Below, 9 point defects in crystals that contain tantalum with their change in volume per atom, maximum atomic spin moment, density of states near the Fermi level and distance to the site's neighbours, each value calculated at the PBEsol level in the unnamed code.

| crystal | crystal structure | defect | change in volume (%) | max. spin moment of an atom (μB) | DOS within 0.4 eV of the Fermi level (states/eV per atom) | mean distance to neighbours (Å) |
|---|---|---|---|---|---|---|
| KLaTaFeO6 | P4mm | 8.33% N | -1.4 | 2.4 | 0.27 | 1.947 |
| TaVO4 | Cmmm | 6.25% Cl | 4.0 | 1.5 | 0.40 | 2.364 |
| TaAlCo2 | Heusler | W-doped, cell of 32 atoms | -0.4 | 1.0 | 0.59 | 2.520 |
| TaNb3Se8 | P2/m | V-doped, cell of 24 atoms | -1.6 | 1.1 | 0.65 | 2.489 |
| TaCo6Mo | P-6m2 | Ni-doped, cell of 24 atoms | 0.2 | 0.1 | 0.94 | 2.521 |
| Ta3Au | Pm-3n | V-doped, cell of 32 atoms | -0.7 | 0.7 | 1.10 | 2.979 |
| TiTaCo8Cu2 | R3m | 4.17% Au | 2.1 | 1.0 | 1.21 | 2.450 |
| TaCo4Ir | F-43m | Fe-doped, cell of 24 atoms | 0.2 | 2.2 | 1.30 | 2.321 |
| TaCo2 | cubic Laves | W-doped, cell of 24 atoms | -0.6 | 0.3 | 1.42 | 2.763 |

- The maximum atomic spin moment of KLaTaFeO6 with 8.33% N is the largest in the set (2.4 μB), and that of Ni-doped TaCo6Mo is the smallest (0.1 μB).
- Maximum atomic spin moment and distance to the site's neighbours run against each other here: a larger maximum atomic spin moment mostly comes with a smaller distance to the site's neighbours.
- V-doped Ta3Au goes against this: its maximum atomic spin moment is larger than that of Ni-doped TaCo6Mo (0.7 μB against 0.1 μB), yet its distance to the site's neighbours is larger (2.979 Å against 2.521 Å).